### Point defects in crystals that contain cadmium: outward shift of the neighbours and gap between filled and empty levels

The table holds 12 point defects in crystals that contain cadmium. It lists their outward shift of the neighbours and gap between filled and empty levels. The unnamed code was used to compute these with r2SCAN+D3(BJ).

| crystal | crystal structure | defect | mean outward shift of neighbours (Å) | gap between filled and empty levels (eV) |
|---|---|---|---|---|
| Zn7CdS8 | P3m1 | S vacancy (site 8 of 8), cell of 47 atoms | -0.26 | 1.7 |
| Zn4CdTeSe4 | R3m | Se vacancy (site 1 of 4), cell of 29 atoms | -0.08 | 0.1 |
| Zn2Cd2SeS3 | R3m | S vacancy (next to 4 Cd), cell of 31 atoms | -0.40 | 1.5 |
| CdSnAs2 | P-4m2 | Sn vacancy, cell of 31 atoms | -0.44 | 0.0 |
| CdCl2 | R-3m | Cl vacancy, cell of 47 atoms | -0.16 | 0.7 |
| ZnCdSn2As4 | I-4 | Zn vacancy, cell of 39 atoms | -0.25 | 0.0 |
| ZnCdC2O6 | R-3 | O vacancy, cell of 39 atoms | -0.11 | 3.5 |
| Zn3CdO4 | P3m1 | Zn-on-Cd antisite (site 2 of 2), cell of 48 atoms | -0.19 | 0.6 |
| Zn3CdHg3Te7 | R3m | Hg-on-Zn antisite (site 3 of 3), cell of 42 atoms | 0.15 | 0.4 |
| MgZnCd2S4 | P3m1 | S vacancy (next to 3 Cd and 1 Zn), cell of 31 atoms | -0.26 | 1.9 |
| YInCdO4 | R3m | In vacancy, cell of 27 atoms | 0.37 | 0.1 |
| Zn2CdO3 | P3m1 | O vacancy (site 5 of 6), cell of 47 atoms | -0.14 | 0.1 |

In this table, the gap between filled and empty levels and the outward shift of the neighbours show no clear relation. Among the crystals here, 3 contain sulfur. For these, the gap between filled and empty levels averages 1.7 eV. For all others it averages 0.6 eV.